The table below gives volume per atom, density and maximum atomic spin moment for 7 crystals that contain cobalt. All values were obtained from PBE calculations carried out in VASP 6.6.1.

| crystal | structure | volume per atom (Å³) | density (g/cm³) | max. spin moment of an atom (μB) |
|---|---|---|---|---|
| Mn3CoNi2P3 | Amm2 | 11.381 | 7.0 | 2.63 |
| Co4Cu5Pt3 | Pmm2 | 12.819 | 12.3 | 1.83 |
| MnCoB2 | Amm2 | 8.063 | 7.0 | 1.64 |
| CoNi2Ru | C2/m | 11.694 | 9.8 | 1.43 |
| Al5CoPt3Ru | Amm2 | 13.819 | 10.6 | 0.49 |
| Al5Co2PtRu2 | P4mm | 13.037 | 8.3 | 0.36 |
| Co3Sn2S2 | R-3m | 15.760 | 7.2 | 0.35 |

The values of the volume per atom span a range between MnCoB2, at 8.063 Å³, and Co3Sn2S2, at 15.760 Å³. Crystals with a larger volume per atom tend to have a smaller maximum atomic spin moment, although the trend is not strict. Mn3CoNi2P3 runs against this trend. Its volume per atom is larger than that of MnCoB2 (11.381 Å³ against 8.063 Å³), yet its maximum atomic spin moment is larger (2.63 μB against 1.64 μB). A similar volume per atom does not imply a similar maximum atomic spin moment, as Co4Cu5Pt3 and Al5Co2PtRu2 show: 12.819 Å³ and 13.037 Å³ in volume per atom, but 1.83 μB and 0.36 μB in maximum atomic spin moment.